VASP was used with TPSS to calculate volume per atom and band gap. The calculations cover 13 crystals that contain potassium. The table below gives the results. The mean atomic mass is fixed by the composition. The calculations play no part in it.

| crystal | structure | volume per atom (Å³) | band gap (eV) | mean atomic mass (u) |
|---|---|---|---|---|
| KLaTiO4 | P4/nmm | 14.4 | 2.51 | 41.4 |
| KIn2PC | P4mm | 26.0 | 0.00 | 62.3 |
| Rb2KAlF6 | Fm-3m | 17.1 | 6.94 | 35.1 |
| KYO2 | R-3m | 16.3 | 4.23 | 40.0 |
| KGaIn2 | F-43m | 26.6 | 0.00 | 84.6 |
| K2PtI6 | Fm-3m | 41.4 | 0.57 | 115.0 |
| K2PtBr6 | Fm-3m | 33.2 | 1.37 | 83.6 |
| KMgF3 | cubic perovskite | 13.0 | 7.43 | 24.1 |
| RbKH2 | P4/mmm | 25.3 | 3.31 | 31.6 |
| KCdF3 | cubic perovskite | 17.6 | 3.34 | 41.7 |
| KIn2AsC | P4mm | 26.8 | 0.00 | 71.1 |
| KBiS2 | R-3m | 27.7 | 1.55 | 78.0 |
| KCaNbWO6 | F-43m | 12.8 | 0.00 | 45.2 |

In this table, a larger volume per atom tends to go with a higher mean atomic mass. The tendency has exceptions. RbKH2 and KCaNbWO6 are an example of an exception. Although the volume per atom of RbKH2 is larger, at 25.3 Å³ against 12.8 Å³, its mean atomic mass is lower, at 31.6 u against 45.2 u. The mean volume per atom is 14.5 Å³ for the 3 crystals that contain oxygen and 25.5 Å³ for all others. For K2PtI6, the volume per atom is 41.4 Å³. No other crystal in the table reaches this value. At the other end, KCaNbWO6 has the smallest volume per atom, 12.8 Å³.